Listed here are 10 films that contain indium, each with its electron affinity, ionisation energy and minimum direct gap as calculated in the unnamed code at the PBE level.

| crystal | crystal structure | film | electron affinity (eV) | ionisation energy (eV) | minimum direct gap (eV) |
|---|---|---|---|---|---|
| Ga3InSb4(11-20) | R3m | 11.2 Å | 4.061 | 4.51 | 0.450 |
| YSc3Al2In3N9(010) | – | 7 Å, Al at the surface | 3.895 | 4.68 | 0.994 |
| GaIn3N4(010) | Cm | 8.7 Å | 4.862 | 5.36 | 0.500 |
| In2MoO6(001) | P4_2/mnm | 4.8 Å | 4.215 | 5.16 | 1.044 |
| InAs(110) | zinc blende | 6.5 Å | 4.356 | 4.91 | 0.837 |
| GaInAs2(11-20) | R3m | 10.6 Å | 4.180 | 4.89 | 0.709 |
| In2O3(100) | C2/m | 19.3 Å | 5.626 | 6.49 | 0.883 |
| AlGaIn2Sb4(010) | Cm | 9.1 Å | 3.887 | 4.64 | 0.909 |
| AlInSbAs(11-20) | P3m1 | 13.0 Å | 4.193 | 4.89 | 0.697 |
| GaIn5As6(010) | Cm | 6.5 Å | 4.283 | 4.89 | 0.765 |

Crystals with a larger electron affinity mostly have a higher ionisation energy as well, although the trend is not strict. The tendency does not hold for Ga3InSb4(11-20) and YSc3Al2In3N9(010). Although the electron affinity of Ga3InSb4(11-20) is larger (4.061 eV against 3.895 eV), its ionisation energy is lower than that of YSc3Al2In3N9(010) (4.51 eV against 4.68 eV). In2O3(100) shows the largest electron affinity in this set, 5.626 eV, and AlGaIn2Sb4(010) the smallest, 3.887 eV. The 3 crystals that contain aluminium have a mean electron affinity of 3.992 eV, while the others average 4.512 eV.